### Table of surface energy and mean nearest-neighbour distance for films with (11-20) faces

We calculated the surface energy and mean nearest-neighbour distance of 10 films with (11-20) faces. The method was PET-MAD-S 1.6, and the program was UPET. The results are in the table.

| crystal | crystal structure | film | surface energy (J/m²) | mean nearest-neighbour distance (Å) |
|---|---|---|---|---|
| ZnSiN2(11-20) | R3m | 7.7 Å | 1.25 | 1.75 |
| MgSiN2(11-20) | R-3m | 7.1 Å | 2.67 | 1.89 |
| NbAlN2(11-20) | R-3m | 8.7 Å | 2.77 | 2.00 |
| SrZn2N2(11-20) | P-3m1 | 3.6 Å | 1.06 | 2.03 |
| Ca2N(11-20) | R-3m | 9.0 Å | 0.94 | 2.26 |
| ZnS(11-20) | R3m | 5.8 Å | 0.56 | 2.27 |
| AlInSbP(11-20) | R3m | 4.3 Å | 0.53 | 2.44 |
| Al6Ag(11-20) | R-3 | 3.8 Å | 1.04 | 2.66 |
| MgTe(11-20) | wurtzite | 6.8 Å | 0.37 | 2.74 |
| SrCaBr4(11-20) | R-3m | 10.4 Å | 0.24 | 2.96 |

A higher surface energy generally went with a smaller mean nearest-neighbour distance. This was a tendency, not a strict rule. NbAlN2(11-20) went against this. Its surface energy was higher than that of ZnSiN2(11-20) (2.77 J/m² against 1.25 J/m²). Yet its mean nearest-neighbour distance was larger: 2.00 Å against 1.75 Å. SrZn2N2(11-20) and Al6Ag(11-20) had nearly the same surface energy, 1.06 J/m² and 1.04 J/m². Their mean nearest-neighbour distance differed clearly: 2.03 Å against 2.66 Å.